Consider the 18 crystals that contain niobium in the table below, whose formation energy and density have been obtained from PBEsol calculations run in VASP. The mean atomic mass is fixed by the formula, so it is not among the calculated results.

| crystal | mean atomic mass (u) | formation energy (eV/atom) | density (g/cm³) |
|---|---|---|---|
| NbCo2 (P6_3/mmc) | 70 | −0.1995 | 9.56 |
| NaNbO3 (Cmcm) | 33 | −2.6032 | 4.62 |
| NbW2C3 (P6_3/mmc) | 83 | −0.0687 | 11.25 |
| TaNb7C4N4 (C2) | 58 | −0.8283 | 8.87 |
| TaNb2VO8 (Cmm2) | 45 | −2.6608 | 6.68 |
| NbSbO4 (Pnna) | 46 | −2.2370 | 5.70 |
| NbNiSi4 (R-3m) | 44 | −0.3438 | 4.99 |
| TaNbV2P4 (Cm) | 62 | −0.9571 | 7.27 |
| NbAl6Mo2 (C222) | 50 | −0.1410 | 5.29 |
| TaNb3In2Ge4Sb2 (I4mm) | 102 | −0.1978 | 9.00 |
| NbCoRhRu (Pmmm) | 89 | −0.2818 | 11.04 |
| NbIr2WO8 (Pm) | 66 | −1.5953 | 9.84 |
| NbVO5 (Cc) | 32 | −2.5385 | 4.76 |
| YTaNbInO8 (P2) | 50 | −2.8478 | 6.80 |
| Ti2NbVSe8 (Pmmm) | 73 | −0.7969 | 5.57 |
| TaNb3Bi4 (Pmm2) | 162 | 0.3075 | 12.02 |
| Nb3RuO8 (Immm) | 42 | −2.3618 | 6.20 |
| Ti2NbAl9 (C2/m) | 36 | −0.4179 | 3.83 |

If we order the crystals by density, the mean atomic mass mostly increases along the list, so a higher density tends to come with a higher mean atomic mass. TaNb7C4N4 and Ti2NbVSe8 go against this tendency. TaNb7C4N4 has the higher density (8.87 g/cm³ against 5.57 g/cm³), yet its mean atomic mass is lower: 58 u against 73 u. Why is Ti2NbVSe8 less dense than TaNb7C4N4 when its atoms are heavier? The answer is the room those atoms take up. With a volume per atom of 21.66 Å³, against 10.94 Å³ for TaNb7C4N4, the denominator in mean atomic mass over volume per atom grows by more than the numerator, and the density of Ti2NbVSe8 comes out lower.

We should add that calculations like these do not establish that all of the crystals can be made. Some of them exist only on paper.